Exercise: comparing density of states near the Fermi level, change in volume per atom and distance to the site's neighbours across point defects in crystals that contain niobium

We start from a table of 10 point defects in crystals that contain niobium. The columns give the density of states near the Fermi level, change in volume per atom and distance to the site's neighbours, which were obtained from optB88-vdW calculations run in CP2K.

| crystal | crystal structure | defect | DOS within 0.4 eV of the Fermi level (states/eV per atom) | change in volume (%) | mean distance to neighbours (Å) |
|---|---|---|---|---|---|
| NbN | NiAs type | 25% Ta | 0.204 | -0.5 | 2.2063 |
| TaNbC2 | R-3m | Zr-doped, cell of 28 atoms | 0.328 | 0.9 | 2.2999 |
| NbMoS4 | P-6m2 | Re-doped, +3% biaxial strain in the (0001) plane, cell of 24 atoms | 0.463 | -0.8 | 2.4316 |
| NbSnS4 | P-3m1 | Al-doped, cell of 24 atoms | 0.477 | -3.8 | 2.4346 |
| NbSi2 | P6_222 | 11.1% Sc | 0.305 | 1.0 | 2.7637 |
| Nb2AlCu | Pmmm | 25% Zn, +1% biaxial strain in the (001) plane | 0.603 | 0.6 | 2.8395 |
| NbSe2 | CdI2 type | 25% Bi | 0.446 | 10.1 | 2.8550 |
| NbMoSe4 | P-6m2 | 25% Sb | 0.805 | 3.6 | 2.8881 |
| Nb | bcc | 12.5% Ba | 1.316 | 8.1 | 2.9461 |
| Nb6AlIn | Pm-3 | 4.17% Ta | 1.247 | -0.1 | 3.0594 |

If we sort by density of states near the Fermi level, Nb with 12.5% Ba comes out on top with 1.316 states/eV per atom and NbN with 25% Ta ends up last with 0.204 states/eV per atom. There is a clear tendency here: where the density of states near the Fermi level is higher, the distance to the site's neighbours is usually larger too. An exception appears with Re-doped NbMoS4 and NbSi2 with 11.1% Sc. Although Re-doped NbMoS4 has the higher density of states near the Fermi level (0.463 states/eV per atom against 0.305 states/eV per atom), its distance to the site's neighbours of 2.4316 Å is smaller than the 2.7637 Å of NbSi2 with 11.1% Sc. Here is one more exception to the tendency. Compare Al-doped NbSnS4 (density of states near the Fermi level: 0.477 states/eV per atom, distance to the site's neighbours: 2.4346 Å) with NbSe2 with 25% Bi (density of states near the Fermi level: 0.446 states/eV per atom, distance to the site's neighbours: 2.8550 Å). Of the two, Al-doped NbSnS4 has the higher density of states near the Fermi level, but its distance to the site's neighbours is smaller.